A table of crystals of space group P4/mmm: maximum atomic spin moment and degree of spin polarisation near the Fermi level

Using PBEsol in GPAW, we calculated the maximum atomic spin moment and degree of spin polarisation near the Fermi level of 13 crystals of space group P4/mmm, and the results are collected in the table below. The mean atomic mass is given by the formula of each crystal, not by the calculations.

| crystal | max. spin moment of an atom (μB) | degree of spin polarisation (%) | mean atomic mass (u) |
|---|---|---|---|
| TiAlCo2 | 0.39 | 22 | 48 |
| TaVP2 | 0.87 | 31 | 73 |
| TiMoTe4 | 1.23 | 2 | 109 |
| LaMnAl2 | 1.33 | 16 | 62 |
| Sr2VCrO6 | 1.76 | 39 | 37 |
| Co2AgIr | 1.83 | 53 | 104 |
| Ba2CeCrS6 | 2.41 | 49 | 66 |
| Sr2FeCoO6 | 2.73 | 54 | 39 |
| FeNi6Sb | 2.90 | 49 | 66 |
| Mn5Co4Ni | 3.05 | 62 | 57 |
| MnCoNi6 | 3.11 | 58 | 58 |
| Mn5Co4Pt | 3.21 | 71 | 71 |
| Mn5Co4Pd | 3.28 | 64 | 62 |

As a loose trend, the degree of spin polarisation near the Fermi level is higher in those crystals whose maximum atomic spin moment is larger. The comparison of TiMoTe4 with TiAlCo2 goes against the trend. With 1.23 μB to 0.39 μB, TiMoTe4 has the larger maximum atomic spin moment, but with 2 % to 22 %, its degree of spin polarisation near the Fermi level is the lower of the two.